### Values of maximum zone-centre phonon frequency without LO shift, elastic constant C13, heat capacity at 300 K and entropy at 298 K across crystals that contain sulfur

What follows are 10 crystals that contain sulfur with their maximum zone-centre phonon frequency without LO shift, elastic constant C13, heat capacity at 300 K and entropy at 298 K. Every value comes from our own PET-OMAD-S calculations in UPET 0.3.1. Not every crystal listed here need exist outside the calculation. Calculations of this kind do not show whether they can all be made, and some exist only on paper.

| crystal | structure | max. phonon at Γ, no LO shift (cm⁻¹) | C13 (GPa) | isobaric heat capacity at 300 K (J/(K·mol of atoms)) | entropy at 298 K (J/(K·mol of atoms)) |
|---|---|---|---|---|---|
| BaAgSF | P4/nmm | 277 | 42 | 25 | 38 |
| KLaS2 | R-3m | 226 | 21 | 24 | 37 |
| Zn2HgSe2S | I-4m2 | 278 | 53 | 24 | 39 |
| Cd2HgS3 | P3m1 | 288 | 44 | 23 | 39 |
| ZnCd3S4 | P-4m2 | 300 | 56 | 23 | 35 |
| Ga2S3 | R-3c | 360 | 54 | 23 | 29 |
| Ga2HgS4 | I-4 | 355 | 32 | 23 | 33 |
| Cu2HgSiS4 | I-42m | 503 | 69 | 22 | 32 |
| ZrS | WC type | 330 | 96 | 22 | 24 |
| PtS | P4_2/mmc | 461 | 129 | 22 | 30 |

- Crystals with a higher heat capacity at 300 K tend to have a lower maximum zone-centre phonon frequency without LO shift, though this is a tendency and not a strict rule.
- For Ga2S3 and ZrS the rule breaks down. The heat capacity at 300 K is 23 J/(K·mol of atoms) for Ga2S3 and 22 J/(K·mol of atoms) for ZrS, while the maximum zone-centre phonon frequency without LO shift is 360 cm⁻¹ for Ga2S3 and 330 cm⁻¹ for ZrS, so the maximum zone-centre phonon frequency without LO shift of Ga2S3 is higher.
- No crystal in the table has a maximum zone-centre phonon frequency without LO shift above that of Cu2HgSiS4 (503 cm⁻¹) or below that of KLaS2 (226 cm⁻¹).